Below are 15 crystals that contain sulfur. Their maximum zone-centre phonon frequency without LO shift and mean nearest-neighbour distance were calculated using SevenNet-l3i5 as implemented in SevenNet 0.13.0. The mean atomic mass is not a calculated result but follows from the formula.

\begin{tabular}{lrrrr}
\hline
crystal & structure & max. phonon at Γ, no LO shift (cm⁻¹) & mean atomic mass (u) & mean nearest-neighbour distance (Å) \\
\hline
Mg2SO4 & P2/c & 1109 & 20.7 & 1.651 \\
Al2CuS2O2 & Imma & 584 & 30.5 & 2.063 \\
InBSF4 & F-43m & 991 & 33.4 & 1.871 \\
NbSF2 & P4/mmm & 466 & 40.7 & 2.151 \\
LiInS2 & I4\_1/amd & 284 & 46.5 & 2.596 \\
ScAgSO & I-4m2 & 422 & 50.2 & 2.345 \\
BaSrTi2S6 & P-6m2 & 389 & 51.3 & 2.617 \\
Y2ZrS2N2 & P-6m2 & 617 & 51.6 & 2.468 \\
CuAgAs2S2 & Pmn2\_1 & 353 & 64.2 & 2.325 \\
Zn2Sn3S5 & I4/mmm & 269 & 64.7 & 2.551 \\
Hf3NbS8 & P-4m2 & 376 & 73.7 & 2.525 \\
Lu2ZrS2N2 & P-6m2 & 664 & 76.2 & 2.422 \\
Mg2Hg3S5 & Imm2 & 329 & 81.1 & 2.509 \\
MoSnTe2S2 & Imm2 & 352 & 89.0 & 2.562 \\
Cd2Hg2SeS3 & Cm & 262 & 100.1 & 2.603 \\
\hline
\end{tabular}

Crystals with a higher maximum zone-centre phonon frequency without LO shift tend to have a smaller mean nearest-neighbour distance. The tendency does not hold for BaSrTi2S6 against Zn2Sn3S5: the maximum zone-centre phonon frequency without LO shift is higher for BaSrTi2S6 (389 cm⁻¹ against 269 cm⁻¹), whereas its mean nearest-neighbour distance is larger (2.617 Å against 2.551 Å). Y2ZrS2N2 and CuAgAs2S2 are a further exception: Y2ZrS2N2 has the higher maximum zone-centre phonon frequency without LO shift (617 cm⁻¹ against 353 cm⁻¹), yet its mean nearest-neighbour distance is larger (2.468 Å against 2.325 Å). Whether each of these crystals can actually be made is not something these calculations show. Some exist only on paper.